### Worked example: minimum direct gap and electron affinity of films that contain zinc

The table holds calculated minimum direct gap and electron affinity for 6 films that contain zinc. The method was LDA, and the program was GPAW. Before these calculations, the structures had been relaxed with HSE06.

```
crystal            crystal structure    film  minimum direct gap (eV)  electron affinity (eV)
Ba3ZnN2O(110)                 P4/mmm  14.4 Å                    0.233                    2.47
ZnAlPS(11-20)                    R3m  13.4 Å                    1.995                    4.19
ZnMoO4(001)                     P2/c   9.7 Å                    2.985                    5.20
ZnAlSbTe(11-20)                  R3m   6.5 Å                    0.744                    4.59
Zn2BeTeSe2(11-20)               P3m1   9.9 Å                    1.742                    4.03
SrZnAsF(100)                  P4/nmm   8.1 Å                    0.894                    2.93
```

As a rule, the electron affinity is larger in the crystals whose minimum direct gap is larger. The rule is not strict. Zn2BeTeSe2(11-20) has a larger minimum direct gap than ZnAlSbTe(11-20) (1.742 eV against 0.744 eV). Yet its electron affinity is smaller: 4.03 eV against 4.59 eV.